For 9 crystals that contain sulfur, the minimum direct gaps were computed at the LDA level with Quantum ESPRESSO. The table gives the results. Before these calculations, all structures were relaxed with a different method, r2SCAN+rVV10. Unlike the other columns, the mean atomic mass comes from the formula and not from the calculations.

```
crystal      structure  minimum direct gap (eV)  mean atomic mass (u)
Pb4Sb2Te2S5       R-3m                    0.160                   114
PtS2         CdI2 type                    0.739                    86
WS2                R3m                    1.818                    83
InS               R-3m                    0.527                    73
Mo2TeS3           P3m1                    0.887                    69
ScGe2SbS5         P3m1                    0.817                    52
GeS               Pnma                    0.996                    52
GaS               R-3m                    1.345                    51
BS                R-3m                    3.028                    21
```

- Of all entries, BS has the largest minimum direct gap, 3.028 eV, and Pb4Sb2Te2S5 the smallest, 0.160 eV.
- Crystals with a larger minimum direct gap mostly have a lower mean atomic mass.
- Compare WS2 and ScGe2SbS5: the minimum direct gap is 1.818 eV for WS2 and 0.817 eV for ScGe2SbS5, while the mean atomic mass is 83 u and 52 u. Against the tendency, the mean atomic mass of WS2 is higher.